# Crystals that contain molybdenum: calculated maximum zone-centre phonon frequency without LO shift, elastic constant C13 and transverse speed of sound

For this exercise we take 9 crystals that contain molybdenum and tabulate their maximum zone-centre phonon frequency without LO shift, elastic constant C13 and transverse speed of sound, values that were calculated with MACE-MPA-0 using MACE.

| crystal | structure | max. phonon at Γ, no LO shift (cm⁻¹) | C13 (GPa) | transverse speed of sound (km/s) |
|---|---|---|---|---|
| NbMo2 | CdI2 type | 231.35 | 236.4 | 3.1 |
| CrWMoN3 | P3m1 | 556.49 | 227.5 | 3.9 |
| ZrMoN2 | R-3m | 430.34 | 188.1 | 3.0 |
| TiCo3Pt3Mo | P-4m2 | 247.81 | 177.8 | 2.9 |
| CrMoN2 | R-3m | 486.04 | 161.7 | 3.4 |
| TiMoCN | R3m | 543.34 | 160.7 | 3.8 |
| HfMoCN | P-6 | 621.67 | 154.6 | 2.4 |
| HfMoC | P3m1 | 476.50 | 136.7 | 2.2 |
| VMoTe2 | P-3m1 | 162.00 | 61.2 | 2.2 |

Broadly speaking, the crystals with a higher elastic constant C13 are also those with a higher transverse speed of sound, though the link is a tendency rather than a rule. One exception is ZrMoN2 compared with TiMoCN. Its elastic constant C13 of 188.1 GPa exceeds the 160.7 GPa of TiMoCN, while its transverse speed of sound of 3.0 km/s is lower than the 3.8 km/s of TiMoCN. It should be kept in mind that such calculations cannot tell us whether every one of these crystals can be made. Some are known only on paper.